Below are calculated maximum atomic spin moment and gap between filled and empty levels for 17 point defects in crystals that contain silicon. Method: HSE06@PBE, program: GPAW. Before these calculations, the structures had been relaxed with PBEsol.

| crystal | crystal structure | defect | max. spin moment of an atom (μB) | gap between filled and empty levels (eV) |
|---|---|---|---|---|
| Zr3Si3N8 | R3 | N vacancy (next to 2 Si), cell of 27 atoms | 0.10 | 0.87 |
| Mg2SiGeN4 | Pc | Bi-doped, cell of 32 atoms | 0.11 | 0.98 |
| Si2CN4 | Aea2 | N-on-C antisite, cell of 28 atoms | 0.15 | 2.36 |
| SiGe2SnO8 | C2 | Sb-doped, cell of 24 atoms | 0.18 | 1.23 |
| Si3Ge3N8 | Pm | 12.5% O | 0.20 | 1.13 |
| HfSiC2 | P3m1 | La-doped, cell of 48 atoms | 0.21 | 1.10 |
| Si5GeN8 | Pm | 12.5% C | 0.22 | 1.49 |
| Si4SnC5 | P3m1 | C interstitial, cell of 31 atoms | 0.23 | 1.19 |
| SiGe5N8 | Pm | C-doped, cell of 28 atoms | 0.25 | 1.98 |
| HfSiGe2O8 | Cmmm | 6.25% N | 0.26 | 1.62 |
| SiO2 | rutile | N-doped, cell of 24 atoms | 0.29 | 2.68 |
| SiGeN2O | Cm | P-doped, cell of 30 atoms | 0.29 | 2.15 |
| Si2GeO6 | C2 | 4.17% N | 0.29 | 3.10 |
| Mg2SiO4 | spinel | F interstitial, cell of 29 atoms | 0.40 | 3.54 |
| HfSiO4 | F-43m | Hf vacancy, cell of 23 atoms | 0.48 | 2.96 |
| Si2SnO6 | C2 | Sn vacancy, cell of 35 atoms | 0.48 | 2.70 |
| SiGeO4 | Pc | Si vacancy, cell of 23 atoms | 0.59 | 2.61 |

The maximum atomic spin moment runs from 0.10 μB for the N vacancy in Zr3Si3N8 up to 0.59 μB for the Si vacancy in SiGeO4. On the whole, maximum atomic spin moment goes up with gap between filled and empty levels: where the gap between filled and empty levels is larger, the maximum atomic spin moment tends to be larger too. Compare the N-on-C antisite in Si2CN4 and the C interstitial in Si4SnC5: the N-on-C antisite in Si2CN4 has a gap between filled and empty levels of 2.36 eV and the C interstitial in Si4SnC5 one of 1.19 eV, so the N-on-C antisite in Si2CN4 has the larger gap between filled and empty levels. Its maximum atomic spin moment is smaller, though: 0.15 μB for the N-on-C antisite in Si2CN4, 0.23 μB for the C interstitial in Si4SnC5.